## Estimated Vickers hardness, transverse speed of sound and effective hole mass of crystals of space group P3m1

Here we report the estimated Vickers hardness, transverse speed of sound and effective hole mass for 6 crystals of space group P3m1, all calculated with LDA using GPAW 26.7.0.

\begin{tabular}{lrrr}
\hline
crystal & estimated Vickers hardness (GPa) & transverse speed of sound (km/s) & hole mass (mₑ) \\
\hline
AlGaBAs3 & 7.85 & 3.303 & 0.154 \\
GaAlP2 & 7.32 & 3.846 & 0.321 \\
Al3AsP2 & 6.82 & 3.949 & 0.307 \\
Al3As2P & 6.51 & 3.586 & 0.270 \\
AlGaSbAs & 5.42 & 2.715 & 0.139 \\
Al2SbAs & 5.04 & 2.863 & 0.241 \\
\hline
\end{tabular}

At 0.321 mₑ, the effective hole mass of GaAlP2 is the largest in the table. AlGaSbAs sits at the other end with 0.139 mₑ. In most cases, a crystal whose transverse speed of sound is higher also has a larger effective hole mass. Compare AlGaBAs3 with Al2SbAs: AlGaBAs3 has a higher transverse speed of sound (3.303 km/s against 2.863 km/s), and still its effective hole mass is smaller (0.154 mₑ against 0.241 mₑ). The mean effective hole mass is 0.299 mₑ among the 3 crystals that contain phosphorus and 0.178 mₑ among the others.